For 6 crystals of space group Cmmm that contain nickel, the lattice parameter b and density were calculated with optB86b-vdW in VASP. The values are given below.

| crystal | b (Å) | density (g/cm³) |
|---|---|---|
| LiY2MgNi | 11.26 | 3.904 |
| Y2MgNiCu | 10.73 | 5.252 |
| Y2MgCdNi | 11.64 | 5.418 |
| Y2MgNiAu | 11.16 | 7.057 |
| LaNiCu4 | 8.88 | 8.228 |
| LaNi2Cu3 | 8.77 | 8.334 |

As a rule, the density falls as the lattice parameter b rises in this table. An exception is Y2MgCdNi: its lattice parameter b is larger than that of LiY2MgNi (11.64 Å against 11.26 Å), yet its density is higher (5.418 g/cm³ against 3.904 g/cm³). Lattice parameter b: maximum for Y2MgCdNi (11.64 Å), minimum for LaNi2Cu3 (8.77 Å). For LiY2MgNi and Y2MgNiAu, the lattice parameters b nearly coincide at 11.26 Å and 11.16 Å, whereas the density is 3.904 g/cm³ for LiY2MgNi and 7.057 g/cm³ for Y2MgNiAu.